Crystals of space group Imm2: density, minimum direct gap and mean nearest-neighbour distance

Calculations with vdW-DF-C09, run in SIESTA 5.4.2, provide the density, minimum direct gap and mean nearest-neighbour distance of the 10 crystals of space group Imm2 in the table below. The formula alone fixes the mean atomic mass, so this column does not depend on the calculations.

| crystal | density (g/cm³) | minimum direct gap (eV) | mean nearest-neighbour distance (Å) | mean atomic mass (u) |
|---|---|---|---|---|
| Li3SnC2 | 2.65 | 0.67 | 1.9554 | 27 |
| Al3AsPN | 3.18 | 0.47 | 2.2013 | 33 |
| AlGa2P3 | 3.46 | 1.97 | 2.3783 | 43 |
| Li2SiTe3 | 3.99 | 0.23 | 2.5892 | 71 |
| Li2SnTe3 | 4.41 | 0.48 | 2.7235 | 86 |
| Mg2Zn2CdSe5 | 4.46 | 1.51 | 2.5356 | 69 |
| Mg2Zn2CdO5 | 4.82 | 0.98 | 2.0048 | 37 |
| AlGa2Sb3 | 4.99 | 0.34 | 2.6711 | 89 |
| ZnCd4Te5 | 5.74 | 0.74 | 2.7556 | 115 |
| BaSrHf2O6 | 8.03 | 3.86 | 2.1879 | 68 |

- The mean nearest-neighbour distance ranges from 1.9554 Å for Li3SnC2 to 2.7556 Å for ZnCd4Te5.
- The mean atomic mass and the mean nearest-neighbour distance tend to rise together: a higher mean atomic mass usually comes with a larger mean nearest-neighbour distance.
- The tendency does not hold for Mg2Zn2CdO5 and Al3AsPN. Although Mg2Zn2CdO5 has a higher mean atomic mass (37 u against 33 u), its mean nearest-neighbour distance is smaller than that of Al3AsPN (2.0048 Å against 2.2013 Å).